Exercise: comparing effective hole mass and mean nearest-neighbour distance across crystals that contain niobium

Here are 6 crystals that contain niobium together with their effective hole mass and mean nearest-neighbour distance. These values are calculated, not measured: the method is optB88-vdW, and the program is SIESTA. Unlike the other columns, the mean atomic mass was not calculated with the method above but worked out from the formula.

```
crystal           mean atomic mass (u)  hole mass (mₑ)  mean nearest-neighbour distance (Å)
LaScNb2O8 (Cm)                      41             3.8                                 1.98
LiTaNbAgO6 (C2)                     48             2.3                                 2.01
Li2TaNbO6 (R3)                      38             2.1                                 1.94
KLiTaNbO6 (C2)                      42             1.5                                 2.06
YNbO4 (P-4m2)                       41             1.4                                 2.11
Ba2NbBiO6 (I4/m)                    67             0.4                                 2.20
```

Of all the crystals listed, LaScNb2O8 has the largest effective hole mass, 3.8 mₑ, while Ba2NbBiO6 has the smallest, 0.4 mₑ. As a rule, a larger effective hole mass tends to come with a smaller mean nearest-neighbour distance in this table, though not in every case. A departure from this is found for LaScNb2O8 and Li2TaNbO6. Although the effective hole mass of LaScNb2O8 is larger (3.8 mₑ versus 2.1 mₑ), its mean nearest-neighbour distance is larger (1.98 Å versus 1.94 Å). Some of the crystals in this list exist only on paper. Calculations of this kind do not settle whether all of them can be made.